## The mean nearest-neighbour distance and electron affinity of films with (010) faces

Here are 8 films with (010) faces with their mean nearest-neighbour distance and electron affinity. Every value comes from a PBEsol calculation run in VASP.

| crystal | crystal structure | film | mean nearest-neighbour distance (Å) | electron affinity (eV) |
|---|---|---|---|---|
| Pb2TeS(010) | C2/m | 17.6 Å | 2.8641 | 3.923 |
| ZrTiPb2O6(010) | Amm2 | 4.0 Å | 1.9834 | 3.671 |
| NaSc2AgO4(010) | C2/m | 6.4 Å | 2.0269 | 2.040 |
| Ga3SbAsP(010) | Cm | 6.1 Å | 2.4143 | 4.881 |
| AlGaIn3P5(010) | Imm2 | 4.0 Å | 2.3797 | 3.803 |
| Zn4SeS3(010) | Cm | 5.8 Å | 2.2830 | 3.468 |
| BaSeO3(010) | P2_1/m | 11.3 Å | 1.8992 | 2.688 |
| Ga3AsPN(010) | Cm | 7.3 Å | 2.0662 | 3.859 |

- Ga3SbAsP(010) has the largest electron affinity in the table, at 4.881 eV, and NaSc2AgO4(010) the smallest, at 2.040 eV.
- The electron affinity generally follows the mean nearest-neighbour distance. Crystals with a larger mean nearest-neighbour distance mostly show a larger electron affinity, even if not all of them do.
- Compare Pb2TeS(010) with Ga3SbAsP(010). Pb2TeS(010) has a larger mean nearest-neighbour distance, 2.8641 Å against 2.4143 Å, and still its electron affinity, at 3.923 eV, is smaller than that of Ga3SbAsP(010), at 4.881 eV.
- The 3 crystals that contain oxygen have a mean electron affinity of 2.800 eV, compared with 3.987 eV for the rest.